## Overview of formation energy, volume per atom and density for crystals that contain platinum

This page gives calculated formation energy, volume per atom and density for 9 crystals that contain platinum. The calculations were done in CP2K 2026.2 at the PBE level.

<table>
<tr><th>crystal</th><th>structure</th><th>formation energy (eV/atom)</th><th>volume per atom (Å³)</th><th>density (g/cm³)</th></tr>
<tr><td>Ni3PtSi8</td><td>P4/mmm</td><td>-0.322</td><td>14.2</td><td>5.801</td></tr>
<tr><td>CoNiPtSi6</td><td>Imm2</td><td>-0.380</td><td>14.1</td><td>6.292</td></tr>
<tr><td>Ni2PtRu3Si3</td><td>Amm2</td><td>-0.476</td><td>12.9</td><td>10.017</td></tr>
<tr><td>Ni2Pt2Si3Ge</td><td>Pm</td><td>-0.512</td><td>14.3</td><td>9.667</td></tr>
<tr><td>Ni2PdPtSi4</td><td>Pm</td><td>-0.532</td><td>13.8</td><td>7.970</td></tr>
<tr><td>Ga3Pt2</td><td>P-3m1</td><td>-0.586</td><td>17.1</td><td>11.622</td></tr>
<tr><td>La2AlPtSn2</td><td>Imm2</td><td>-0.733</td><td>27.3</td><td>7.483</td></tr>
<tr><td>ScZrPt4</td><td>F-43m</td><td>-0.889</td><td>17.7</td><td>14.299</td></tr>
<tr><td>SrPt3O4</td><td>Pm-3n</td><td>-1.013</td><td>13.2</td><td>11.628</td></tr>
</table>

On the whole, the formation energy and the density move in opposite directions: a higher formation energy tends to come with a lower density. Ni2PtRu3Si3 and La2AlPtSn2 do not follow this. The formation energy of Ni2PtRu3Si3 is higher (-0.476 eV/atom versus -0.733 eV/atom), but its density of 10.017 g/cm³ is higher than the 7.483 g/cm³ of La2AlPtSn2. In terms of formation energy, SrPt3O4 sits at the low end with -1.013 eV/atom and Ni3PtSi8 at the high end with -0.322 eV/atom. Crystals that contain silicon (5 of them) have a mean formation energy of -0.444 eV/atom, compared with -0.805 eV/atom for the others.